**Crystals of space group Fm-3m: band gap and mean nearest-neighbour distance**

For 10 crystals of space group Fm-3m I ran PBE+D3(BJ) calculations in VASP. The table shows the resulting band gap and mean nearest-neighbour distance.

| crystal | band gap (eV) | mean nearest-neighbour distance (Å) |
|---|---|---|
| K2LuAgCl6 | 3.5 | 2.7891 |
| Al3Au | 0.0 | 2.7769 |
| AuSn3 | 0.0 | 3.1446 |
| CsRbCd2Br6 | 0.8 | 2.9909 |
| Cs2CdHgBr6 | 0.0 | 3.0070 |
| BiF3 | 4.0 | 2.4804 |
| Cs2NaGaF6 | 6.0 | 2.2276 |
| Ga3Au | 0.0 | 2.8435 |
| Cs2GaTlF6 | 4.7 | 2.2832 |
| Cs2NaAlCl6 | 4.1 | 2.6483 |

I get the largest mean nearest-neighbour distance for AuSn3, 3.1446 Å, and the smallest mean nearest-neighbour distance for Cs2NaGaF6, 2.2276 Å. The mean nearest-neighbour distance and the band gap run against each other fairly well: a larger mean nearest-neighbour distance mostly means a smaller band gap, with some exceptions. I'd point to CsRbCd2Br6 and Al3Au as one exception. The mean nearest-neighbour distance is 2.9909 Å for CsRbCd2Br6 and 2.7769 Å for Al3Au, while the band gap is 0.8 eV for CsRbCd2Br6 and 0.0 eV for Al3Au, so the band gap of CsRbCd2Br6 is larger despite its larger mean nearest-neighbour distance. K2LuAgCl6 and Al3Au have nearly the same mean nearest-neighbour distance (2.7891 Å and 2.7769 Å), but their band gap differs clearly: 3.5 eV against 0.0 eV.